For 17 crystals that contain copper, the density and mean nearest-neighbour distance were calculated with LDA using SIESTA, and the results are collected below. The mean atomic mass needs no calculation, since the formula alone fixes it.

\begin{tabular}{lrrr}
\hline
crystal & density (g/cm³) & mean atomic mass (u) & mean nearest-neighbour distance (Å) \\
\hline
GaCuI4 (C2/m) & 6.081 & 107 & 2.7712 \\
Cu3SbTe4 (I-42m) & 6.287 & 103 & 2.5709 \\
Zr2CuSb3 (P-4m2) & 7.990 & 102 & 2.8485 \\
Cu2Ag (cubic Laves) & 10.117 & 78 & 2.5264 \\
Cu3Sn (Pmmn) & 9.536 & 77 & 2.5486 \\
InNi2Cu (F-43m) & 9.934 & 74 & 2.5227 \\
SrCu2Ge2 (I4/mmm) & 6.847 & 72 & 2.5817 \\
CuBr (zinc blende) & 5.586 & 72 & 2.4015 \\
TiCu4Ag (F-43m) & 9.065 & 68 & 2.5035 \\
Al2CuGeSe5 (P3m1) & 5.518 & 65 & 2.5322 \\
ZnCu (CsCl type) & 9.122 & 64 & 2.4795 \\
Ni2Cu3 (C2/m) & 9.750 & 62 & 2.4442 \\
CuSn3O4 (Amm2) & 6.136 & 60 & 2.0612 \\
NiCuRh4S8 (F-43m) & 5.895 & 56 & 2.2315 \\
AlCuW2O8 (P2) & 8.069 & 49 & 1.8622 \\
Al4NiCu (P4/mmm) & 4.244 & 38 & 2.4332 \\
TiCuO2 (R-3m) & 5.631 & 36 & 1.8826 \\
\hline
\end{tabular}

Of all the crystals listed, Zr2CuSb3 comes out with the largest mean nearest-neighbour distance (2.8485 Å), while AlCuW2O8 has the smallest (1.8622 Å). A higher mean atomic mass tends to come with a larger mean nearest-neighbour distance in this table. Cu2Ag does not fit this tendency. Its mean atomic mass is higher than that of SrCu2Ge2 (78 u against 72 u), yet its mean nearest-neighbour distance is smaller (2.5264 Å against 2.5817 Å).

As a rule, LDA slightly underestimates volumes, and the densities come out slightly high as a result. Calculations of this kind do not show whether all of these crystals can actually be made, and some of them exist only on paper.